For 10 crystals of space group P-3m1 that contain oxygen, the Debye temperature, maximum zone-centre phonon frequency without LO shift and elastic constant C44 were calculated with MACE-MPA-0+D3(BJ) using MACE, and the results are collected below.

| crystal | elastic Debye temperature (K) | max. phonon at Γ, no LO shift (cm⁻¹) | C44 (GPa) |
|---|---|---|---|
| BaHfSb2O8 | 233.2 | 899.6 | 11.04 |
| Sc2CdSnO6 | 293.0 | 656.3 | 17.53 |
| BaHfAs2O8 | 348.8 | 943.3 | 38.41 |
| LaIn2AsO6 | 356.3 | 570.8 | 51.05 |
| GaInCu2O4 | 377.3 | 678.6 | 24.28 |
| LaScIn2O6 | 394.2 | 609.4 | 61.32 |
| LaLuAl2O6 | 460.2 | 843.4 | 123.81 |
| ScGa2InO6 | 537.6 | 653.0 | 97.82 |
| Ba2Ti3PbO9 | 557.8 | 739.9 | 96.29 |
| BaSr2Ti3O9 | 653.1 | 795.6 | 108.61 |

Of all entries, BaSr2Ti3O9 has the highest Debye temperature, at 653.1 K, and BaHfSb2O8 the lowest Debye temperature, at 233.2 K. Across the table, a higher elastic constant C44 and a higher Debye temperature generally occur together. Compared with Ba2Ti3PbO9, LaLuAl2O6 has a higher elastic constant C44 (123.81 GPa versus 96.29 GPa) and yet a lower Debye temperature (460.2 K versus 557.8 K).